## Effective electron mass, minimum direct gap and effective hole mass of crystals of four elements

Using VASP 6.6.1 at the r2SCAN+rVV10 level, we obtain the effective electron mass, minimum direct gap and effective hole mass for 13 crystals of four elements. The table below summarizes them. All structures enter these calculations after a prior relaxation with PBEsol. The formula of each crystal fixes its mean atomic mass, so this column is not a computed result.

| crystal | structure | mean atomic mass (u) | electron mass (mₑ) | minimum direct gap (eV) | hole mass (mₑ) |
|---|---|---|---|---|---|
| LaScAl2O6 | Imm2 | 33.4 | 1.628 | 4.2 | 1.12 |
| LaLuMgO4 | I4mm | 57.5 | 0.542 | 3.5 | 2.48 |
| YScGaN3 | Imm2 | 40.9 | 0.377 | 2.1 | 0.48 |
| Zn5PbSe4S2 | Cm | 76.2 | 0.210 | 2.0 | 0.60 |
| YSc3B2N6 | Cm | 27.5 | 1.286 | 2.6 | 1.50 |
| Si2GeSnO8 | Pmmm | 31.3 | 0.317 | 3.1 | 1.37 |
| Al2Ga2GeO8 | C2/m | 30.3 | 0.349 | 3.7 | 2.91 |
| Y2ScAlN4 | R3m | 38.2 | 0.273 | 1.5 | 0.43 |
| Sc2AlGa2N5 | R3m | 32.6 | 0.406 | 1.8 | 0.68 |
| Zr2HfSiO8 | Pmm2 | 43.1 | 0.427 | 2.4 | 1.42 |
| Na3As2PBr2 | Fmm2 | 51.2 | 1.263 | 1.0 | 0.65 |
| Na2TeBr3Cl3 | R3m | 57.7 | 0.461 | 2.6 | 1.46 |
| Mg5PbSe4S2 | Cm | 59.1 | 0.722 | 2.2 | 0.78 |

Al2Ga2GeO8 shows the largest effective hole mass in the table (2.91 mₑ), while Y2ScAlN4 shows the smallest (0.43 mₑ). The minimum direct gap and the effective hole mass largely move together: where the minimum direct gap is larger, the effective hole mass is usually larger too. Compare LaScAl2O6 with YSc3B2N6. The minimum direct gap of LaScAl2O6 is larger (4.2 eV against 2.6 eV), while its effective hole mass is smaller (1.12 mₑ against 1.50 mₑ). Averaged over the 5 crystals that contain oxygen, the effective hole mass is 1.86 mₑ. For the rest of the table it is 0.82 mₑ.